# Computed density of states near the Fermi level, volume per atom and formation energy of selected crystals of space group P-6m2 that contain platinum

The density of states near the Fermi level, volume per atom and formation energy of 9 crystals of space group P-6m2 that contain platinum are given in the table below. None of these values is measured: each was calculated with PBE in VASP.

<table>
<tr><th>crystal</th><th>DOS within 0.2 eV of the Fermi level (states/eV per atom)</th><th>volume per atom (Å³)</th><th>formation energy (eV/atom)</th></tr>
<tr><td>Cu6PtRh</td><td>0.57</td><td>12.808</td><td>-0.0303</td></tr>
<tr><td>Cu6AgPt</td><td>0.30</td><td>13.198</td><td>-0.0366</td></tr>
<tr><td>Ni2Pt2SiGe</td><td>0.63</td><td>13.332</td><td>-0.3496</td></tr>
<tr><td>Al3Cu3Pt2</td><td>0.45</td><td>15.117</td><td>-0.4659</td></tr>
<tr><td>Al6CoPt</td><td>0.38</td><td>15.133</td><td>-0.4392</td></tr>
<tr><td>Al6NiPt</td><td>0.49</td><td>15.460</td><td>-0.3818</td></tr>
<tr><td>Pt4SiGe</td><td>0.45</td><td>15.597</td><td>-0.3209</td></tr>
<tr><td>Pt4Si3Sn3</td><td>0.33</td><td>19.454</td><td>-0.3828</td></tr>
<tr><td>BaPtSb</td><td>0.67</td><td>30.449</td><td>-0.9328</td></tr>
</table>

In most cases a larger volume per atom goes with a lower formation energy. Pt4SiGe goes against this. Its volume per atom is larger than that of Al3Cu3Pt2 (15.597 Å³ against 15.117 Å³), yet its formation energy is higher (-0.3209 eV/atom against -0.4659 eV/atom).

With PBE, calculated volumes are usually a little larger than measured, and the densities are correspondingly slightly too low.